Here the density, volume per atom and lattice parameter c of 9 crystals of space group Pmm2 that contain iodine are shown. Each value was calculated in CP2K 2026.2, with PBE+D3(BJ) as the method.

```
crystal  density (g/cm³)  volume per atom (Å³)  c (Å)
SrPbPI             4.335                43.355   8.48
SrPbAsI            4.535                45.467   8.38
ZnPbAsI            5.757                34.207   7.60
SrCaPI             2.861                41.441   7.50
SrZnAsI            3.914                37.631   6.66
CaZnAsI            3.734                34.160   6.65
CuAuICl            7.366                23.831   6.20
AgAuICl            7.524                25.776   5.91
BaZnAsI            4.434                37.873   5.33
```

- A larger lattice parameter c mostly goes with a larger volume per atom in this table, but not in every case.
- The trend does not hold everywhere. Compared with BaZnAsI, CaZnAsI has a larger lattice parameter c (6.65 Å against 5.33 Å), but its volume per atom is smaller (34.160 Å³ against 37.873 Å³).
- The series CaZnAsI 6.65 Å, SrZnAsI 6.66 Å, BaZnAsI 5.33 Å shows that moving one element down its group of the periodic table does not always shift the lattice parameter c the same way.
- For SrPbPI, the lattice parameter c is largest in the table, at 8.48 Å. For BaZnAsI, it is smallest, at 5.33 Å.